### Calculated lattice parameter a, density, formation energy and lattice parameter b for crystals of space group P2/m that contain carbon

The table lists the lattice parameter a, density, formation energy and lattice parameter b of 11 crystals of space group P2/m that contain carbon, calculated with r2SCAN in GPAW.

```
crystal      a (Å)  density (g/cm³)  formation energy (eV/atom)  b (Å)
Zr6CN5      5.6452              7.1                      -1.833   3.26
Hf2VC3      5.5060             10.8                      -0.818   3.19
Ta8NbWC10   5.4544             13.9                      -0.635   3.15
TiTa2NbC4   5.4309             10.5                      -0.837   3.14
Ti3TaNb2C6  5.3934              7.5                      -0.917   3.12
Ti3Ta2NbC6  5.3903              8.7                      -0.933   3.12
TiWCN       5.0875             10.8                      -0.748   2.93
VWCN        4.9336             11.4                      -0.520   2.86
Ta2W2CN     4.7633             16.1                      -0.435   3.06
CaAl2C2     4.2371              2.7                       0.073   3.18
CaIn2C2     4.1000              5.4                       0.738   3.52
```

A larger lattice parameter a mostly goes with a lower formation energy in this table. Against this tendency, Hf2VC3 has a larger lattice parameter a than Ti3Ta2NbC6 (5.5060 Å against 5.3903 Å) and still a higher formation energy (-0.818 eV/atom against -0.933 eV/atom). Another case to look at is Ta8NbWC10 compared with Ti3TaNb2C6. Although Ta8NbWC10 has the larger lattice parameter a of the two, at 5.4544 Å against 5.3934 Å, its formation energy is higher: -0.635 eV/atom for Ta8NbWC10, -0.917 eV/atom for Ti3TaNb2C6. At the top of the range of lattice parameter a is Zr6CN5 with 5.6452 Å. At the bottom is CaIn2C2 with 4.1000 Å. Averaged over the 4 crystals that contain niobium, the lattice parameter a is 5.4173 Å, compared with 4.8961 Å for the rest.